The table lists the volume per atom and density of 8 crystals of space group P-4m2, calculated with MACE-MPA-0 in MACE 0.3.16. The mean atomic mass is not a calculated result. It follows from the formula.

| crystal | volume per atom (Å³) | density (g/cm³) | mean atomic mass (u) |
|---|---|---|---|
| Hf2TiTaO8 | 10.872 | 9.1 | 59 |
| MnAl2FeSn2 | 17.496 | 6.4 | 67 |
| VFeN2 | 9.834 | 5.7 | 34 |
| Ga3InP4 | 22.307 | 4.2 | 56 |
| TiNbS4 | 18.255 | 4.1 | 45 |
| Al3CuP2Te2 | 24.181 | 4.0 | 58 |
| Si3Ge | 21.069 | 3.1 | 39 |
| Na2MgSe2 | 28.929 | 2.6 | 46 |

The largest volume per atom belongs to Na2MgSe2, at 28.929 Å³, and the smallest volume per atom to VFeN2, at 9.834 Å³. Where the density is higher, the volume per atom tends to be smaller.

The tendency does not hold for Hf2TiTaO8 against VFeN2. With a density of 9.1 g/cm³ against 5.7 g/cm³, Hf2TiTaO8 still has a volume per atom of 10.872 Å³, which is larger than the 9.834 Å³ of VFeN2. Hf2TiTaO8 has the larger volume per atom yet is the denser of the two. The reason is its heavier atoms: the mean atomic mass is 59 u for Hf2TiTaO8 against 34 u for VFeN2, and density is mean atomic mass over volume per atom.